# Crystals that contain arsenic: calculated longitudinal speed of sound and estimated Vickers hardness

What follows is a table of 10 crystals that contain arsenic together with their longitudinal speed of sound and estimated Vickers hardness, each value calculated with PET-OMat-S in UPET.

\begin{tabular}{lrr}
\hline
crystal & longitudinal speed of sound (km/s) & estimated Vickers hardness (GPa) \\
\hline
Al6Sb3AsP2 (Cm) & 5.3 & 4.8 \\
AlGaSbAs (P3m1) & 4.6 & 4.8 \\
Al2InB3Sb3As3 (Cm) & 4.5 & 4.7 \\
Al5InAs2N4 (Cm) & 6.4 & 6.7 \\
Al2GaAsN2 (Imm2) & 7.0 & 11.0 \\
Al4AsP3 (Cm) & 7.2 & 6.7 \\
In4SbAsP2 (P-42m) & 4.1 & 3.9 \\
Al2GaInSbAs3 (Pm) & 4.6 & 4.6 \\
B5Sb3As2 (R3m) & 6.3 & 13.4 \\
In7As6P (R3) & 4.0 & 4.0 \\
\hline
\end{tabular}

The highest longitudinal speed of sound in this set belongs to Al4AsP3 (7.2 km/s), and the lowest longitudinal speed of sound belongs to In7As6P (4.0 km/s). As a broad tendency, the crystals with a higher estimated Vickers hardness are also the ones with a higher longitudinal speed of sound, though not in every case. Not every pair fits the tendency. The estimated Vickers hardness of B5Sb3As2 (13.4 GPa) is higher than that of Al4AsP3 (6.7 GPa), but the longitudinal speed of sound of B5Sb3As2, 6.3 km/s, is lower than the 7.2 km/s found for Al4AsP3. The 5 crystals that contain indium have a mean longitudinal speed of sound of 4.7 km/s, while the remaining crystals average 6.1 km/s.